Calculated band gap, mean nearest-neighbour distance, electron affinity and surface energy of films with (11-20) faces

Calculations with PBE in the unnamed plane-wave code gave the band gap, mean nearest-neighbour distance, electron affinity and surface energy shown here. The table contains 12 films with (11-20) faces.

| crystal | crystal structure | film | band gap (eV) | mean nearest-neighbour distance (Å) | electron affinity (eV) | surface energy (J/m²) |
|---|---|---|---|---|---|---|
| MgZnO2(11-20) | P3m1 | 4.9 Å | 2.20 | 1.922 | 3.464 | 1.13 |
| AlInP2(11-20) | R3m | 12.1 Å | 1.34 | 2.412 | 4.110 | 0.67 |
| KYS2(11-20) | R-3m | 10.1 Å | 2.05 | 2.795 | 2.407 | 0.68 |
| Mg3ZnO4(11-20) | R-3m | 7.6 Å | 1.30 | 2.050 | 3.351 | 1.93 |
| Al2Ga2SbAs3(11-20) | R3m | 10.4 Å | 0.66 | 2.494 | 4.243 | 0.54 |
| Zn3CdO4(11-20) | P3m1 | 8.4 Å | 0.97 | 1.972 | 4.870 | 0.70 |
| In2AsP(11-20) | R3m | 10.7 Å | 0.80 | 2.589 | 4.214 | 0.50 |
| MgCd2O3(11-20) | P3m1 | 3.5 Å | 1.75 | 1.975 | 3.843 | 0.65 |
| Zn2Hg3Te3Se2(11-20) | R3m | 4.5 Å | 1.53 | 2.595 | 3.825 | 0.08 |
| ZnSe(11-20) | wurtzite | 8.1 Å | 2.08 | 2.421 | 3.786 | 0.26 |
| GaP(11-20) | wurtzite | 7.8 Å | 1.75 | 2.343 | 3.805 | 0.65 |
| BN(11-20) | wurtzite | 3.8 Å | 2.18 | 1.462 | 4.026 | 2.45 |

In most cases, the crystal with the higher surface energy has the smaller mean nearest-neighbour distance. Some pairs break this pattern. KYS2(11-20) and ZnSe(11-20) form an exception. The surface energy of KYS2(11-20) is 0.68 J/m², against 0.26 J/m² for ZnSe(11-20). The mean nearest-neighbour distance of KYS2(11-20) is 2.795 Å, which is larger than the 2.421 Å of ZnSe(11-20). The mean nearest-neighbour distance ranges from 1.462 Å for BN(11-20) to 2.795 Å for KYS2(11-20).